## Computed volume per atom and density in crystals of space group P3m1

For this exercise I calculated the volume per atom and density of 12 crystals of space group P3m1 with PBE, running the unnamed code, and collected the results in the table below. The mean atomic mass in the table is not a result of the calculations. It follows from the formula alone.

| crystal | volume per atom (Å³) | mean atomic mass (u) | density (g/cm³) |
|---|---|---|---|
| HfMoTe5 | 28.4 | 130 | 7.627 |
| HfMoTe6 | 31.1 | 130 | 6.941 |
| ZnTl2O2 | 21.3 | 101 | 7.907 |
| HfTeSe5 | 28.5 | 100 | 5.835 |
| Cd3Se2S | 28.5 | 88 | 5.128 |
| BaS | 32.8 | 85 | 4.285 |
| Zn3BeSe4 | 22.0 | 65 | 4.914 |
| Zn2BeSe3 | 21.5 | 63 | 4.857 |
| Zn5CdS6 | 21.1 | 53 | 4.144 |
| Al2BAs3 | 20.3 | 48 | 3.939 |
| Zn2Ga2O3 | 15.3 | 45 | 4.930 |
| Mg5O | 20.0 | 23 | 1.901 |

The highest density in the table belongs to ZnTl2O2 (7.907 g/cm³), the lowest to Mg5O (1.901 g/cm³). Crystals with a higher mean atomic mass mostly have a higher density as well. Among the exceptions I count BaS and Zn2Ga2O3. Here the crystal with the higher mean atomic mass, BaS (85 u against 45 u), has the lower density (4.285 g/cm³ against 4.930 g/cm³). Although the atoms of BaS are heavier, it is the less dense of the two. Its volume per atom is 32.8 Å³, compared with 15.3 Å³ for Zn2Ga2O3, and that extra room is the whole reason. If I take only the 3 crystals that contain tellurium, the mean density is 6.801 g/cm³. Without them it is 4.667 g/cm³.